The 9 crystals that contain gold in the table were treated with PBE in the unnamed plane-wave code, and their volume per atom and density are given as calculated. The mean atomic mass is not a calculated result but follows directly from the chemical formula.

| crystal | volume per atom (Å³) | mean atomic mass (u) | density (g/cm³) |
|---|---|---|---|
| AuW2N3 (P3m1) | 12.0 | 101 | 14.03 |
| Cu6Au2H (Pmmm) | 12.4 | 86 | 11.54 |
| Zn2Au (I4/mmm) | 15.9 | 109 | 11.39 |
| CuAu5 (P-62m) | 17.1 | 175 | 16.93 |
| Mg2AuW (P-6m2) | 17.6 | 107 | 10.11 |
| Al2Au (F-43m) | 19.0 | 84 | 7.29 |
| ZrHfAu (I4mm) | 21.0 | 156 | 12.30 |
| Sr4AuN3 (P4/mmm) | 25.1 | 74 | 4.88 |
| Y2ScAu (P-3m1) | 28.2 | 105 | 6.18 |

- Ordered by density, the crystals fall roughly into the reverse order of volume per atom.
- The trend does not hold for CuAu5 relative to Cu6Au2H. The density is higher for CuAu5 (16.93 g/cm³) than for Cu6Au2H (11.54 g/cm³), while the volume per atom is larger for CuAu5 (17.1 Å³) than for Cu6Au2H (12.4 Å³).
- The mean atomic mass of CuAu5 is 175 u, against 86 u for Cu6Au2H. This heavier average more than offsets the larger volume per atom of CuAu5, so CuAu5 is the denser of the two, density being mean atomic mass over volume per atom.
- The volume per atom ranges from 12.0 Å³ for AuW2N3 to 28.2 Å³ for Y2ScAu.